The values in the table below are the distance to the site's neighbours and change in volume per atom of 12 hafnium-doped crystals, calculated with PET-OMat-S using UPET 0.3.1.

| crystal | crystal structure | defect | mean distance to neighbours (Å) | change in volume (%) |
|---|---|---|---|---|
| ZrWC | P3m1 | Hf-doped, cell of 27 atoms | 2.257 | -0.251 |
| TiVO3 | R3c | Hf-doped, cell of 40 atoms | 2.100 | 1.507 |
| Ir | fcc | Hf-doped, cell of 27 atoms | 2.748 | 1.230 |
| GeSnO4 | Cmmm | Hf-doped, cell of 24 atoms | 2.076 | 3.581 |
| Sc2Se3 | R-3 | Hf-doped, cell of 40 atoms | 2.694 | -0.218 |
| Nb2C | CdI2 type | Hf-doped, cell of 27 atoms | 2.243 | 0.682 |
| TaCo2 | cubic Laves | Hf-doped, cell of 24 atoms | 2.845 | 0.823 |
| ScAlN2 | P4/mmm | Hf-doped, +2% biaxial strain in the (001) plane, cell of 32 atoms | 2.174 | 0.398 |
| Ti | fcc | Hf-doped, cell of 27 atoms | 2.951 | 1.520 |
| ScTaO4 | Pc | Hf-doped, cell of 24 atoms | 2.149 | 0.518 |
| Ti3In | P6_3/mmc | Hf-doped, cell of 24 atoms | 2.992 | 1.204 |
| Ti3AlC | Pm-3m | Hf-doped, cell of 40 atoms | 2.175 | 0.959 |

The largest change in volume per atom belongs to Hf-doped GeSnO4 and the smallest change in volume per atom belongs to Hf-doped ZrWC, with values of 3.581 % and -0.251 %. Sorting the table by change in volume per atom does not bring the distance to the site's neighbours into any recognisable order. The 3 crystals that contain oxygen have a mean change in volume per atom of 1.869 %, while the others average 0.705 %. With a change in volume per atom of 1.507 %, Hf-doped TiVO3 is almost level with Hf-doped Ti at 1.520 %, but the distance to the site's neighbours is 2.100 Å for Hf-doped TiVO3 and 2.951 Å for Hf-doped Ti.